Calculated values (PET-MAD-S 1.6, UPET) of the mean nearest-neighbour distance and density for 14 crystals of space group Cm that contain phosphorus follow. The formula alone determines the mean atomic mass given in the table.

| crystal | mean nearest-neighbour distance (Å) | density (g/cm³) | mean atomic mass (u) |
|---|---|---|---|
| Al2B3P5 | 2.05 | 2.726 | 24 |
| AlB3As2P2 | 2.06 | 3.860 | 34 |
| AlGa3P4 | 2.36 | 3.673 | 45 |
| AlGa5P6 | 2.36 | 3.832 | 47 |
| Al3GaAs3P | 2.42 | 3.787 | 51 |
| Mo2AsP3 | 2.45 | 6.468 | 60 |
| Ga2AsP | 2.39 | 4.742 | 61 |
| In4As2PN | 2.39 | 5.641 | 82 |
| Ga2In3Sb2P3 | 2.53 | 5.056 | 82 |
| AlIn4Sb2P3 | 2.58 | 4.873 | 82 |
| In2AsP | 2.58 | 5.154 | 84 |
| Ta3NbAs4P4 | 2.52 | 8.600 | 88 |
| In6Bi2Sb3P | 2.76 | 6.064 | 125 |
| Au4Pb2SbAs2P | 2.51 | 9.857 | 150 |

On the whole, sorting by mean atomic mass also sorts by density, with some departures. An exception: Ga2In3Sb2P3, with mean atomic mass 82 u, has a density of 5.056 g/cm³, while Mo2AsP3, with mean atomic mass 60 u, has 6.468 g/cm³. So Ga2In3Sb2P3 has the higher mean atomic mass, but its density is lower. Why is Ga2In3Sb2P3 less dense than Mo2AsP3 despite heavier atoms? Its volume per atom is larger (26.9 Å³ against 15.4 Å³), and this accounts for the difference. The highest density in the table belongs to Au4Pb2SbAs2P (9.857 g/cm³), the lowest to Al2B3P5 (2.726 g/cm³). The 6 crystals that contain aluminium have a mean density of 3.792 g/cm³, the others one of 6.448 g/cm³.